For 8 crystals that contain molybdenum, the minimum direct gaps were determined by calculation. The method was G0W0@PBE and the code was VASP. The crystal structures had previously been relaxed with rVV10. The mean atomic mass requires no calculation, as it is fixed by the chemical formula.

| crystal | minimum direct gap (eV) | mean atomic mass (u) |
|---|---|---|
| MoO3 (P2_1/m) | 4.09 | 36.0 |
| WMoO6 (Pm) | 3.68 | 47.0 |
| MoSe2 (P6_3/mmc) | 1.71 | 84.6 |
| MoTeSe (P-3m1) | 1.42 | 100.8 |
| MoTe2 (R3m) | 1.31 | 117.0 |
| MoTe2 (P6_3/mmc) | 1.22 | 117.0 |
| WMoTe4 (P-6m2) | 1.19 | 131.7 |
| Mo2Te3Se (P3m1) | 1.03 | 108.9 |

Of the crystals considered, MoO3 has the largest minimum direct gap, at 4.09 eV, whereas Mo2Te3Se has the smallest, at 1.03 eV. A higher mean atomic mass is, for the most part, accompanied by a smaller minimum direct gap. Comparing MoTe2 (R3m) with Mo2Te3Se illustrates a departure from the trend. With a mean atomic mass of 117.0 u against 108.9 u, MoTe2 (R3m) might be expected to follow the pattern, yet its minimum direct gap of 1.31 eV is larger than the 1.03 eV found for Mo2Te3Se. Averaged over the 5 crystals that contain tellurium, the minimum direct gap is 1.23 eV. For the other crystals the mean is 3.16 eV.